For 9 crystals that contain magnesium, we calculated minimum direct gaps with PBE0@PBE in GPAW 26.7.0. The results are in the table. The structures were relaxed beforehand with PBE. The column with mean atomic mass needs no calculation. The formula fixes it.

```
crystal	structure	minimum direct gap (eV)	mean atomic mass (u)
BaMg2Sb2	P-3m1	2.651	85.89
Mg3ZnO4	C2/m	5.917	25.29
Mg2PBr	R3m	1.847	39.87
MgF2	Pa-3	9.748	20.77
MgTe	NiAs type	3.205	75.95
MgS	wurtzite	5.073	28.18
MgZnSe2	R3m	3.204	61.91
BaNa2MgPNO8	P3	7.403	27.18
MgCd3Se4	P3m1	2.369	84.68
```

MgF2 has the largest minimum direct gap, at 9.748 eV. Mg2PBr has the smallest minimum direct gap, at 1.847 eV. The mean atomic mass and the minimum direct gap mostly run against each other: a higher mean atomic mass usually means a smaller minimum direct gap. BaMg2Sb2 and Mg2PBr break the trend. With 85.89 u, the mean atomic mass of BaMg2Sb2 is higher than the 39.87 u of Mg2PBr. The minimum direct gap of BaMg2Sb2 is larger, though: 2.651 eV against 1.847 eV.